For 15 crystals that contain nickel, the formation energies were calculated with PBE using CP2K. The results are collected in the following table. The mean atomic mass is obtained from the formula of each compound and is therefore not an outcome of the calculations.

| crystal | structure | formation energy (eV/atom) | mean atomic mass (u) |
|---|---|---|---|
| MnNi6O8 | Fm-3m | -0.73 | 35.7 |
| Fe4Ni3PdB8 | Cm | -0.24 | 37.0 |
| KNiS2 | C2/c | -0.64 | 40.5 |
| CoNiSi2 | Pmn2_1 | -0.48 | 43.4 |
| Co2Ni4P3 | Amm2 | -0.48 | 49.5 |
| CoNiP | P-62m | -0.46 | 49.5 |
| SrZrNi4Si4 | P4mm | -0.63 | 52.6 |
| NiPdSi | Amm2 | -0.52 | 64.4 |
| InNi2 | P6_3/mmc | 0.01 | 77.4 |
| GaNi2Cu2Ag3 | Pmmm | 0.06 | 79.7 |
| Zr2ZnInNi | Cmmm | -0.41 | 84.3 |
| InNi2Ag | P4/mmm | 0.05 | 85.0 |
| Ni3Os | I4/mmm | 0.13 | 91.6 |
| Hf3CoNiSi3 | Amm2 | -0.85 | 92.2 |
| Hf2NiRu | Immm | -0.58 | 129.2 |

The highest formation energy in the table belongs to Ni3Os (0.13 eV/atom), whereas the lowest formation energy is found for Hf3CoNiSi3 (-0.85 eV/atom). Comparing the columns for mean atomic mass and formation energy reveals no consistent trend. For the rest of the table the mean formation energy is -0.45 eV/atom, whereas for the 3 crystals that contain indium it is -0.12 eV/atom. A similar mean atomic mass does not imply a similar formation energy. For Zr2ZnInNi and InNi2Ag, the mean atomic mass is 84.3 u and 85.0 u, respectively, while the formation energy is -0.41 eV/atom and 0.05 eV/atom.